The table below lists the formation energy and lattice parameter a of 9 crystals of space group P3m1 that contain tellurium, calculated with vdW-DF-cx in SIESTA 5.4.2. The mean atomic mass is not a result of the calculations. It follows directly from the formula.

```
crystal      formation energy (eV/atom)  mean atomic mass (u)   a (Å)
HgZnTe2                          -0.177                130.29  4.5194
TiPt4Te6Se4                      -0.364                127.31  3.8774
TiPd4Te6Se4                      -0.366                103.67  3.8706
Pt4Te3Se3S2                      -0.336                122.01  3.8220
Hf4Te3Se3S2                      -1.301                116.48  3.7452
TaNbTe3S                         -0.570                114.79  3.5698
NbReTe3S                         -0.205                115.66  3.5299
TaMoTeSe3                        -0.597                106.90  3.4248
MoSnTeSe3                        -0.323                 96.53  3.3527
```

The lattice parameter a and the mean atomic mass broadly follow each other in this table: where one is larger, the other is mostly higher. Against the tendency, the mean atomic mass of TiPd4Te6Se4 is lower than that of NbReTe3S (103.67 u against 115.66 u), even though TiPd4Te6Se4 has the larger lattice parameter a (3.8706 Å against 3.5299 Å). At the top of the range in lattice parameter a sits HgZnTe2 with 4.5194 Å, and at the bottom MoSnTeSe3 with 3.3527 Å.